The following table gives calculated density of states near the Fermi level and substitution energy for 7 point defects in crystals that contain palladium. The calculations used r2SCAN+SOC and were carried out in the unnamed code.

| crystal | crystal structure | defect | DOS within 0.4 eV of the Fermi level (states/eV per atom) | substitution energy (eV) |
|---|---|---|---|---|
| Pd | fcc | Si-doped, cell of 27 atoms | 1.428 | -1.943 |
| CuPd | CsCl type | Ag-doped, cell of 32 atoms | 0.693 | 0.135 |
| CaNbPd6 | P4/mmm | Mg-doped, cell of 32 atoms | 0.407 | 0.150 |
| LiPd2Sn | Heusler | Zn-doped, cell of 32 atoms | 0.380 | 0.426 |
| Pd5SnP | P4/mmm | In-doped, cell of 28 atoms | 0.345 | -0.432 |
| Cu3Pd | Cu3Au type | Ag-doped, cell of 32 atoms | 0.311 | 0.645 |
| AlPd | P2_13 | Zn-doped, cell of 32 atoms | 0.289 | 0.968 |

The density of states near the Fermi level spans a range from 0.289 states/eV per atom for Zn-doped AlPd up to 1.428 states/eV per atom for Si-doped Pd. Sorting by substitution energy and by density of states near the Fermi level gives broadly opposite orders, since crystals with a higher substitution energy tend to have a lower density of states near the Fermi level. When Mg-doped CaNbPd6 and In-doped Pd5SnP are compared, the tendency is reversed: Mg-doped CaNbPd6 has the higher substitution energy, 0.150 eV against -0.432 eV, yet its density of states near the Fermi level is higher, 0.407 states/eV per atom against 0.345 states/eV per atom. We consider neutral defects only, and the energies assume atoms are exchanged with the pure elements.